# Crystals of space group R3m: calculated density and volume per atom

Listed below are 11 crystals of space group R3m together with their density and volume per atom. These values were obtained from calculations with PET-MAD-S 1.6 performed in UPET. The column for the mean atomic mass was determined by the formula of each compound, not by the calculations.

```
crystal    density (g/cm³)  mean atomic mass (u)  volume per atom (Å³)
ScAlGa2N4             5.80                 33.43                   9.6
CaTi2PbO6             6.06                 43.90                  12.0
InCuO2                6.46                 52.59                  13.5
SiGe3                 4.61                 61.49                  22.1
CdSnN2                6.82                 64.78                  15.8
SiSn                  4.50                 73.40                  27.1
Zr2Hf2C3N             9.71                 73.68                  12.6
MgPbAsP               5.01                 84.35                  27.9
HfSeS                 6.55                 96.51                  24.5
In2Ag                 8.23                112.50                  22.7
Hg2AsBr               7.24                139.00                  31.9
```

Among these crystals, ScAlGa2N4 had the smallest volume per atom (9.6 Å³) and Hg2AsBr the largest (31.9 Å³). A tendency was apparent for the volume per atom to be larger in crystals whose mean atomic mass was higher. This did not hold for Zr2Hf2C3N and SiGe3. The mean atomic mass of Zr2Hf2C3N, 73.68 u, exceeded that of SiGe3, 61.49 u, but the volume per atom of Zr2Hf2C3N was smaller, at 12.6 Å³ against 22.1 Å³.